The following table contains the calculated density of states near the Fermi level and formation energy for 16 crystals of space group Pmm2. All values were obtained with PBEsol in SIESTA.

```
crystal	DOS within 0.2 eV of the Fermi level (states/eV per atom)	formation energy (eV/atom)
SnGeSiC	0.30	0.433
Ta3Nb3Pb2	1.21	0.189
Ta3Nb3In2	1.47	0.068
RuW2MoC4	0.38	-0.064
CuPd3Sn2Bi2	0.46	-0.093
CuAg2Pd3Sn2	0.38	-0.246
AlGaSbN	0.30	-0.250
HgSnTeSe	0.21	-0.253
TaW2MoC4	0.36	-0.266
Sr2Cu2SiGe	0.62	-0.393
Zr2TiWSi4	0.45	-0.480
Cr2RuMoN4	0.59	-0.528
Zr2HfTiSi4	0.41	-0.610
LaPt2GePb	0.58	-0.664
NbCr2MoN4	0.48	-0.981
TaCr2MoN4	0.47	-0.986
```

With 0.433 eV/atom, SnGeSiC showed the highest formation energy of all entries. At the other end, the formation energy of TaCr2MoN4 was −0.986 eV/atom. The data gave no indication that the formation energy and the density of states near the Fermi level were related.